Calculated data: work function, maximum atomic spin moment and density of states near the Fermi level of 9 films that contain antimony. Method: PBE. Program: VASP 6.6.1.

```
crystal,crystal structure,film,work function (eV),max. spin moment of an atom (μB),DOS within 0.2 eV of the Fermi level (states/eV per atom)
Cr2Fe3Sb10(001),–,"8 Å, Cr at the surface",4.06,3.5,0.96
Fe3Ni2Sb10(001),–,"8 Å, Ni at the surface",4.41,1.6,0.89
Mn2BiSb(11-20),P-6m2,4.2 Å,4.28,3.4,0.69
MnNiSb(110),half-Heusler,8.4 Å,4.37,3.8,0.34
Mn3SbP2(001),–,"9 Å, Sb at the surface",4.75,2.7,0.69
TiMnSb2(11-20),P-3m1,4.0 Å,4.95,3.8,0.53
Fe3Co2Sb10(001),–,"8 Å, Co at the surface",4.35,1.4,0.95
CrSb2(101),I4/mcm,8.6 Å,4.34,3.0,0.78
GdScSb2(001),–,"12 Å, Gd at the surface",4.06,6.8,0.20
```

GdScSb2(001) has the largest maximum atomic spin moment in the table, 6.8 μB. Fe3Co2Sb10(001) has the smallest maximum atomic spin moment, 1.4 μB. A higher density of states near the Fermi level mostly goes with a smaller maximum atomic spin moment in this table. Cr2Fe3Sb10(001) goes against this: its density of states near the Fermi level is higher than that of Mn3SbP2(001) (0.96 states/eV per atom against 0.69 states/eV per atom), yet its maximum atomic spin moment is larger (3.5 μB against 2.7 μB).